**Table: density, maximum zone-centre phonon frequency without LO shift and volume per atom of crystals that contain tungsten**

Here you find 9 crystals that contain tungsten, each with its density, maximum zone-centre phonon frequency without LO shift and volume per atom. These numbers come from rev-vdW-DF2 calculations run in CP2K 2026.2.

```
crystal	structure	density (g/cm³)	max. phonon at Γ, no LO shift (cm⁻¹)	volume per atom (Å³)
WSe2	P6_3/mmc	9.0	300	21.0
TaWS4	P-6m2	7.3	412	18.7
AgW	CsCl type	14.7	161	16.5
WS3	ReO3 type	4.6	376	25.4
WSnS4	P2/m	5.6	357	21.4
WSi2	I4/mmm	9.7	442	13.7
WSiGe	I4mm	10.8	358	14.6
WP	I4_1md	12.2	446	14.6
WS3	P4/nmm	4.0	532	28.9
```

The highest density in the table belongs to AgW, with 14.7 g/cm³, and the lowest to WS3 (P4/nmm), with 4.0 g/cm³. In most cases, the crystal with the larger volume per atom has the lower density. AgW and WSi2 go against this tendency. With a volume per atom of 16.5 Å³, AgW is above WSi2 (13.7 Å³), while the density of AgW, 14.7 g/cm³, is higher than that of WSi2, 9.7 g/cm³. For AgW the volume per atom is larger than for WSi2, yet the density is higher. The mean atomic mass explains this: 145.86 u for AgW against 80.00 u for WSi2. Density is mass over volume per atom, so the heavier atoms win. Splitting the table helps here: the 4 crystals that contain sulfur have an average density of 5.4 g/cm³, the other crystals one of 11.3 g/cm³.